### Sheets that contain sulfur and their energy above the bulk and electron affinity

CP2K was used with LDA for all entries. The table holds energy above the bulk and electron affinity. It covers 14 sheets that contain sulfur.

| crystal | form | energy above the bulk (J/m²) | electron affinity (eV) |
|---|---|---|---|
| Al2SeS | single layer | 0.2 | 4.11 |
| GaS | 2 layers | 0.2 | 3.98 |
| InS | 2 layers | 0.2 | 4.86 |
| GeSnSe2S2 | 2 layers | 0.2 | 5.73 |
| SnS2 | 2 layers | 0.2 | 5.50 |
| ScAgP2S6 | 2 layers | 0.2 | 4.32 |
| As2Te2S | 3 layers | 0.2 | 4.18 |
| ZrSnS4 | single layer | 0.3 | 6.58 |
| Zr3Se2S4 | single layer | 0.3 | 5.49 |
| ZrSeS | 2 layers | 0.3 | 5.51 |
| Bi4Se5S | single layer | 0.3 | 5.14 |
| MoS2 | 3 layers | 0.4 | 4.40 |
| Sb4Se3S3 | single layer | 0.5 | 4.46 |
| LaBiS2O | single layer | 0.5 | 4.63 |

Among these crystals, ZrSnS4 has the largest electron affinity. GaS has the smallest one. There is no clear trend between the electron affinity and the energy above the bulk. High and low values are mixed. Consider the crystals that contain tin. There are 3 of them. On average their electron affinity is 5.94 eV, against 4.64 eV for the others.